Calculated Fermi velocity and density of states near the Fermi level of crystals of two elements

For 10 crystals of two elements, the table gives the Fermi velocity and density of states near the Fermi level as calculated with PBE in FLEUR MaX-R8.1. Relaxation of the crystal structures had been done with PBEsol before the present calculations. Unlike the other columns, the mean atomic mass is taken from the formula, not from the calculations.

\begin{tabular}{lrrr}
\hline
crystal & mean Fermi velocity (×10⁵ m/s) & mean atomic mass (u) & DOS within 0.2 eV of the Fermi level (states/eV per atom) \\
\hline
MgAl (Fd-3m) & 9.972 & 25.64 & 0.42 \\
Al3Cu (R-3m) & 9.195 & 36.12 & 0.41 \\
TiNi (Cmcm) & 2.136 & 53.28 & 0.66 \\
Fe3Ni (Fm-3m) & 2.147 & 56.56 & 1.16 \\
ReO3 (ReO3 type) & 8.745 & 58.55 & 0.22 \\
AlRh (NiAs type) & 5.097 & 64.95 & 0.66 \\
NbV (CsCl type) & 4.181 & 71.92 & 1.79 \\
LiLa (CsCl type) & 3.590 & 72.92 & 1.58 \\
TaAl (WC type) & 5.944 & 103.97 & 0.48 \\
FeW3 (R-3m) & 4.576 & 151.84 & 0.77 \\
\hline
\end{tabular}

In most cases, where the Fermi velocity is higher, the density of states near the Fermi level is lower. NbV and TiNi go against this tendency: NbV has the higher Fermi velocity of the two (4.181 ×10⁵ m/s against 2.136 ×10⁵ m/s), yet its density of states near the Fermi level, 1.79 states/eV per atom, is higher than that of TiNi, 0.66 states/eV per atom. The Fermi velocity ranges from 2.136 ×10⁵ m/s for TiNi to 9.972 ×10⁵ m/s for MgAl. Among the crystals, 4 contain aluminium. Their Fermi velocities average 7.552 ×10⁵ m/s, those of the others 4.229 ×10⁵ m/s.